Take 17 crystals that contain molybdenum. Their elastic constant C11, formation energy and elastic constant C44 were worked out with SevenNet-0 in SevenNet, and that is what the table shows. The mean atomic mass column is different from the others, since it comes straight from the formula rather than from any calculation.

| crystal | structure | C11 (GPa) | mean atomic mass (u) | formation energy (eV/atom) | C44 (GPa) |
|---|---|---|---|---|---|
| TiMo2Si2C5 | R3m | 275.36 | 35.60 | -0.0273 | 22 |
| Ti2MoN3 | P-3m1 | 406.62 | 38.95 | -1.2636 | 126 |
| TiVMoN3 | P3m1 | 454.07 | 39.46 | -1.0120 | 95 |
| TiMoN | R3m | 438.20 | 52.61 | -0.9784 | 90 |
| Zr3MoN4 | P-6m2 | 321.18 | 53.21 | -1.2715 | 77 |
| ZrMoCN | R3m | 275.68 | 53.30 | -0.7780 | 59 |
| ZrMo3N4 | P-3m1 | 430.09 | 54.39 | -0.6745 | 105 |
| ZrMo3N4 | P-6m2 | 339.35 | 54.39 | -0.6051 | 59 |
| NbCo10Mo | R-3 | 280.73 | 64.85 | -0.0640 | 51 |
| TiTaCo9Mo | P4mm | 260.63 | 71.26 | -0.1843 | 84 |
| VAl2Mo5 | P-4m2 | 378.43 | 73.08 | -0.2464 | 72 |
| CsMo2Se6 | Fd-3m | 46.10 | 88.74 | -0.3985 | 11 |
| Zr3Mo2 | R-3m | 132.01 | 93.11 | -0.0811 | 13 |
| NbRh6Mo | P-6m2 | 315.80 | 100.79 | -0.3982 | 50 |
| HfTa2NbMo4 | P4/mmm | 247.82 | 127.14 | -0.2561 | 23 |
| Ta2Mo3 | I4/mmm | 294.64 | 129.95 | -0.2472 | 42 |
| Ta3Mo2 | R-3m | 271.10 | 146.95 | -0.2391 | 33 |

Of all the crystals here, the elastic constant C44 is highest for Ti2MoN3 (126 GPa) and lowest for CsMo2Se6 (11 GPa). There is a tendency here: where the elastic constant C44 is higher, the elastic constant C11 is usually higher too.

Compare TiTaCo9Mo with NbRh6Mo. The elastic constant C44 is higher for TiTaCo9Mo (84 GPa against 50 GPa), but the elastic constant C11 of TiTaCo9Mo is lower (260.63 GPa against 315.80 GPa). The mean elastic constant C44 is 87 GPa for the 7 crystals that contain nitrogen and 40 GPa for all the rest.